Calculated formation energy, density and mean nearest-neighbour distance of crystals that contain zirconium

LDA calculations performed in SIESTA 5.4.2 provide the formation energy, density and mean nearest-neighbour distance of the 7 crystals that contain zirconium collected here.

```
crystal     structure  formation energy (eV/atom)  density (g/cm³)  mean nearest-neighbour distance (Å)
Sc2ZrAs2S2       Pmmm                     −1.5210             4.64                               2.5706
Zr2Si3GeC4        R3m                     −0.0486             4.78                               1.9979
SrZrO2            R3m                     −2.7936             4.82                               2.1220
ZrSi2            Fddd                     −0.6588             5.10                               2.6317
ZrHfC2         P4/mmm                     −1.0222             9.96                               2.3040
Zr3HfO8         P-42m                     −3.9612             7.48                               2.0599
ZrSiSnC          P3m1                      0.2650             5.96                               2.3115
```

The mean nearest-neighbour distance ranges from 1.9979 Å for Zr2Si3GeC4 to 2.6317 Å for ZrSi2. Mean nearest-neighbour distance and formation energy do not appear to be related in any clear way here.